## Calculation of maximum zone-centre phonon frequency without LO shift and minimum optical phonon frequency for crystals of space group P-6m2 that contain nitrogen

The maximum zone-centre phonon frequency without LO shift and minimum optical phonon frequency of 21 crystals of space group P-6m2 that contain nitrogen have been calculated with PBEsol, using the unnamed plane-wave code. The results are collected in the following table.

```
crystal    max. phonon at Γ, no LO shift (cm⁻¹)  min. optical phonon at Γ (cm⁻¹)
InAlN2                                      666                          −325.35
ZrNb2RuN4                                   648                          −295.48
ZrGeN2                                      552                          −266.82
HfGeN2                                      575                          −257.11
Ta2VRu2N5                                   649                          −151.91
Ru2Mo3N5                                    616                          −129.18
Y5GaN6                                      724                            17.70
AlMo4SiN2                                   615                            22.52
W3Mo2N5                                     503                            50.16
VW3N4                                       590                            82.67
TaNbCN                                      693                            87.78
Ta2Nb2VN5                                   635                            90.95
Ta3Nb2N5                                    626                            93.74
Ta3V2N5                                     656                            96.46
CuAgN                                       544                            98.19
VMo3N4                                      596                           117.78
WMoN2                                       516                           119.05
Sc5GaN6                                     684                           126.46
TaMo3N4                                     634                           126.91
NbMo3N4                                     620                           132.38
WN2                                        1092                           563.13
```

For WN2 a minimum optical phonon frequency of 563.13 cm⁻¹ was obtained, the highest in the set, and for InAlN2 one of −325.35 cm⁻¹, the lowest. No consistent trend of the maximum zone-centre phonon frequency without LO shift with the minimum optical phonon frequency could be identified in the table. When one element is replaced by heavier members of its group, the minimum optical phonon frequency varies without a consistent direction: VMo3N4 117.78 cm⁻¹, NbMo3N4 132.38 cm⁻¹, TaMo3N4 126.91 cm⁻¹.

Where a phonon frequency in the table is negative, it is imaginary, and the structure is thereby shown not to be stable in this form.